## C-axis phonon-limited resistivity at 300 K and volume per atom of crystals of space group P-62m

The c-axis phonon-limited resistivity at 300 K and volume per atom given below for 12 crystals of space group P-62m were obtained from r2SCAN calculations performed with the unnamed plane-wave code. The mean atomic mass is fixed by the chemical formula and is therefore not a result of the calculations.

```
crystal      mean atomic mass (u)  c-axis phonon-limited resistivity at 300 K (μΩ cm)  volume per atom (Å³)
TaW2N3                      98.44                                                25.2                 10.37
Ni2Si                       48.49                                                10.1                 10.72
NiRu2                       86.94                                                21.2                 12.60
Pd2Si                       80.31                                                18.0                 14.10
Al2Ir                       82.06                                                16.8                 14.43
Zr3Al3NiCu2                 60.04                                                28.7                 16.25
Zr3Al3Cu2Pd                 65.35                                                24.6                 16.90
HfTiSi                      84.81                                                13.4                 17.11
ZrTiSi                      55.73                                                17.9                 17.60
Sc3Al3Ga2Pt                 61.15                                                20.3                 17.63
ZrTiGe                      70.57                                                18.9                 18.12
Zr3Al3Ag2Pd                 75.20                                                27.1                 18.33
```

- No clear relation between the mean atomic mass and the c-axis phonon-limited resistivity at 300 K is apparent in this table.
- With a mean atomic mass of 60.04 u for Zr3Al3NiCu2 and 61.15 u for Sc3Al3Ga2Pt, the two crystals are almost equal in this respect, but the c-axis phonon-limited resistivity at 300 K is 28.7 μΩ cm for Zr3Al3NiCu2 and 20.3 μΩ cm for Sc3Al3Ga2Pt.
- The 4 crystals that contain silicon have a mean c-axis phonon-limited resistivity at 300 K of 14.8 μΩ cm, compared with 22.9 μΩ cm for the remainder.